Listed below are mean nearest-neighbour distance and Debye temperature of 7 crystals of two elements. All values were calculated with LDA using SIESTA.

| crystal | mean nearest-neighbour distance (Å) | elastic Debye temperature (K) |
|---|---|---|
| VC (rock salt) | 2.051 | 993.62 |
| RuSi (P2_13) | 2.372 | 527.32 |
| ZrAg (P4/nmm) | 2.853 | 322.74 |
| SnS (rock salt) | 2.859 | 303.17 |
| InP (zinc blende) | 2.536 | 299.66 |
| AgH (wurtzite) | 1.892 | 277.39 |
| GeSn (rock salt) | 2.852 | 210.04 |

At the ends of the mean nearest-neighbour distance range stand AgH, with 1.892 Å, and SnS, with 2.859 Å. The table shows no clear tendency connecting mean nearest-neighbour distance with Debye temperature.